**Table of mean nearest-neighbour distance, work function, surface energy and density of states near the Fermi level for films that contain lanthanum**

The table below gives the mean nearest-neighbour distance, work function, surface energy and density of states near the Fermi level of 7 films that contain lanthanum, calculated with PBEsol in the unnamed plane-wave code.

```json
[
  {"crystal": "La2Al2I(11-20)", "crystal structure": "P6_3/mmc", "film": "6.5 Å", "mean nearest-neighbour distance (Å)": 2.95, "work function (eV)": 3.4, "surface energy (J/m²)": 0.974, "DOS within 0.2 eV of the Fermi level (states/eV per atom)": 0.911},
  {"crystal": "LaRhSi(001)", "crystal structure": "P2_13", "film": "9.5 Å", "mean nearest-neighbour distance (Å)": 2.48, "work function (eV)": 3.3, "surface energy (J/m²)": 1.470, "DOS within 0.2 eV of the Fermi level (states/eV per atom)": 0.756},
  {"crystal": "La2Al2GaAs(010)", "crystal structure": "Imm2", "film": "8.7 Å", "mean nearest-neighbour distance (Å)": 2.68, "work function (eV)": 3.2, "surface energy (J/m²)": 1.076, "DOS within 0.2 eV of the Fermi level (states/eV per atom)": 0.597},
  {"crystal": "La3Sc(100)", "crystal structure": "Imm2", "film": "9.0 Å", "mean nearest-neighbour distance (Å)": 3.37, "work function (eV)": 2.9, "surface energy (J/m²)": 0.938, "DOS within 0.2 eV of the Fermi level (states/eV per atom)": 1.770},
  {"crystal": "LaTiO3(100)", "crystal structure": "Pnma", "film": "11.2 Å", "mean nearest-neighbour distance (Å)": 2.04, "work function (eV)": 2.7, "surface energy (J/m²)": 1.244, "DOS within 0.2 eV of the Fermi level (states/eV per atom)": 0.470},
  {"crystal": "SrLa(11-20)", "crystal structure": "WC type", "film": "7.7 Å", "mean nearest-neighbour distance (Å)": 3.53, "work function (eV)": 2.7, "surface energy (J/m²)": 0.607, "DOS within 0.2 eV of the Fermi level (states/eV per atom)": 1.875},
  {"crystal": "Ba3LaAs2(100)", "crystal structure": "Immm", "film": "7.0 Å", "mean nearest-neighbour distance (Å)": 3.16, "work function (eV)": 2.4, "surface energy (J/m²)": 0.508, "DOS within 0.2 eV of the Fermi level (states/eV per atom)": 0.836}
]
```

The mean nearest-neighbour distance and the density of states near the Fermi level tend to rise together: crystals with a larger mean nearest-neighbour distance mostly show a higher density of states near the Fermi level. An exception can be seen in La2Al2GaAs(010), whose mean nearest-neighbour distance (2.68 Å) is larger than that of LaRhSi(001) (2.48 Å), while its density of states near the Fermi level (0.597 states/eV per atom) is lower than that of LaRhSi(001) (0.756 states/eV per atom). At 1.875 states/eV per atom, the density of states near the Fermi level of SrLa(11-20) is the highest in the table. That of LaTiO3(100), at 0.470 states/eV per atom, is the lowest.